For 9 crystals of space group C2, the formation energy and mean nearest-neighbour distance were computed at the SevenNet-0 level in SevenNet and are listed here. The mean atomic mass was not a result of the calculations. It follows from the formula.

```
crystal,mean atomic mass (u),formation energy (eV/atom),mean nearest-neighbour distance (Å)
Al8NiCu3,38.77,-0.264,2.4908
K2GeSnO4,41.69,-1.632,2.0726
GeSnO4,42.56,-1.496,1.8267
CdSi2PbO7,44.34,-1.969,1.7457
Hf3Si3N8,52.27,-1.258,1.8071
TaNb3N4,64.46,-0.974,2.2319
Al2GaAg3Se6,76.76,-0.553,2.5009
In2Ag2SeS3,77.57,-0.435,2.5424
In2Ag2Se3S,89.29,-0.431,2.5821
```

Crystals with a higher formation energy mostly had a larger mean nearest-neighbour distance as well, though not in every case. An exception to this was found in Al8NiCu3 compared with In2Ag2SeS3: -0.264 eV/atom against -0.435 eV/atom for the formation energy, which is higher for Al8NiCu3, but 2.4908 Å against 2.5424 Å for the mean nearest-neighbour distance, which is smaller for Al8NiCu3. We split the table into the 3 crystals that contain oxygen and the rest. Their mean formation energies were -1.699 eV/atom and -0.652 eV/atom.